### Calculated mean nearest-neighbour distance, band gap and density for crystals of space group I-42m

GPAW 26.7.0 was used with r2SCAN to calculate mean nearest-neighbour distance, band gap and density. The calculations cover 15 crystals of space group I-42m. The table below gives the results. The column for mean atomic mass does not come from the calculations. It is derived from the formula of each crystal. Some of the crystals listed exist only on paper. These calculations cannot show whether all of them can be made.

| crystal | mean atomic mass (u) | mean nearest-neighbour distance (Å) | band gap (eV) | density (g/cm³) |
|---|---|---|---|---|
| CdAu2SnS4 | 94.2 | 2.4735 | 0.000 | 6.442 |
| ScTi2AgO6 | 34.5 | 2.0344 | 1.850 | 5.289 |
| KScNb2O6 | 36.6 | 2.1026 | 0.000 | 5.040 |
| CdCu2SnSe4 | 84.3 | 2.4745 | 0.000 | 5.690 |
| ZnGa2S4 | 47.6 | 2.3056 | 2.455 | 3.790 |
| Zr4Ag4Si5Ge3 | 72.2 | 2.7109 | 0.000 | 6.877 |
| Zn2GaCuTe4 | 96.8 | 2.5998 | 1.177 | 5.792 |
| Ca2GaCuSe4 | 66.2 | 2.5445 | 1.140 | 3.907 |
| In2CdGeP4 | 67.3 | 2.4227 | 1.117 | 4.648 |
| In2CdTe4 | 121.8 | 2.8196 | 1.018 | 5.638 |
| Na2SrGeS4 | 41.8 | 2.4518 | 2.925 | 2.878 |
| In3TlS4 | 84.6 | 2.7091 | 0.416 | 5.471 |
| In4AsPN2 | 74.1 | 2.3162 | 0.000 | 5.941 |
| CaZn3O4 | 37.5 | 2.0042 | 1.928 | 4.814 |
| Zr3HfO8 | 48.3 | 2.0626 | 4.764 | 7.168 |

The mean nearest-neighbour distance and the mean atomic mass mostly rise together. Where the mean nearest-neighbour distance is larger, the mean atomic mass is usually higher too. Compare Zr4Ag4Si5Ge3 with CdAu2SnS4. The mean nearest-neighbour distance is 2.7109 Å for Zr4Ag4Si5Ge3 and 2.4735 Å for CdAu2SnS4, so it is larger for Zr4Ag4Si5Ge3. The mean atomic mass is 72.2 u for Zr4Ag4Si5Ge3 and 94.2 u for CdAu2SnS4, which is lower for Zr4Ag4Si5Ge3. The comparison of Ca2GaCuSe4 with In4AsPN2 gives another exception. Ca2GaCuSe4 reaches the larger mean nearest-neighbour distance of the two, with 2.5445 Å for Ca2GaCuSe4 and 2.3162 Å for In4AsPN2. For mean atomic mass, the value of Ca2GaCuSe4 is lower, with 66.2 u for Ca2GaCuSe4 and 74.1 u for In4AsPN2. The largest mean nearest-neighbour distance in the table is that of In2CdTe4, 2.8196 Å. The smallest is that of CaZn3O4, 2.0042 Å.